# A computational survey of band gap on the k-point mesh and maximum atomic spin moment in crystals of space group Fm-3m

The following table summarizes calculated band gap on the k-point mesh and maximum atomic spin moment for 9 crystals of space group Fm-3m. The calculations employed PBE+U as implemented in VASP 6.6.1. Gaps under 0.1 eV are given as zero. The mean atomic mass is not a computed quantity but follows directly from the chemical formula.

| crystal | gap on the k-point mesh (eV) | max. spin moment of an atom (μB) | mean atomic mass (u) |
|---|---|---|---|
| Gd6AlCd22 | 0.00 | 7.00 | 118.7 |
| BaEu2MoO6 | 2.00 | 6.74 | 63.3 |
| Ca2NiMoO6 | 2.63 | 1.78 | 33.1 |
| Rb2FeCoF6 | 0.30 | 4.25 | 40.0 |
| Ba2CoMoO6 | 2.01 | 2.72 | 52.6 |
| Ca2HfMnO6 | 2.31 | 2.96 | 41.0 |
| Rb2LiCrF6 | 4.08 | 2.91 | 34.4 |
| Mn3TlO4 | 0.00 | 4.20 | 54.1 |
| Sr2GdReO6 | 0.00 | 6.87 | 61.5 |

With band gap on the k-point mesh values of 2.00 eV and 2.01 eV, BaEu2MoO6 and Ba2CoMoO6 are nearly matched, yet their maximum atomic spin moment is 6.74 μB and 2.72 μB, respectively. A larger band gap on the k-point mesh is, for the most part, accompanied by a smaller maximum atomic spin moment. One departure from the trend concerns BaEu2MoO6 and Mn3TlO4: the band gap on the k-point mesh of BaEu2MoO6 is larger (2.00 eV versus 0.00 eV), yet its maximum atomic spin moment (6.74 μB) is larger than that of Mn3TlO4 (4.20 μB).